## Crystals of three elements: elastic constant C11 and volume per atom

Using r2SCAN as implemented in the unnamed code, we obtain the elastic constant C11 and volume per atom of 9 crystals of three elements, shown in the table.

```json
[
  {"crystal": "CsMgBi (P4/nmm)", "C11 (GPa)": 43, "volume per atom (Å³)": 38.7},
  {"crystal": "ThInTe (P4/nmm)", "C11 (GPa)": 111, "volume per atom (Å³)": 29.8},
  {"crystal": "NaBiSe2 (R-3m)", "C11 (GPa)": 81, "volume per atom (Å³)": 26.9},
  {"crystal": "Si2Ge3Sn (P3m1)", "C11 (GPa)": 145, "volume per atom (Å³)": 23.7},
  {"crystal": "TaSeN (P4/nmm)", "C11 (GPa)": 290, "volume per atom (Å³)": 13.9},
  {"crystal": "ThNa2F6 (P-62m)", "C11 (GPa)": 79, "volume per atom (Å³)": 13.0},
  {"crystal": "Ta4SiC3 (P6_3/mmc)", "C11 (GPa)": 433, "volume per atom (Å³)": 12.4},
  {"crystal": "InAlN2 (P4/mmm)", "C11 (GPa)": 446, "volume per atom (Å³)": 10.7},
  {"crystal": "Mg5ZnO6 (P4/mmm)", "C11 (GPa)": 349, "volume per atom (Å³)": 9.4}
]
```

Crystals with a larger volume per atom tend to have a lower elastic constant C11, although the trend is not strict. ThInTe departs from this trend: its volume per atom is larger than that of ThNa2F6 (29.8 Å³ against 13.0 Å³), yet its elastic constant C11 is higher (111 GPa against 79 GPa). The volume per atom ranges from 9.4 Å³ for Mg5ZnO6 to 38.7 Å³ for CsMgBi.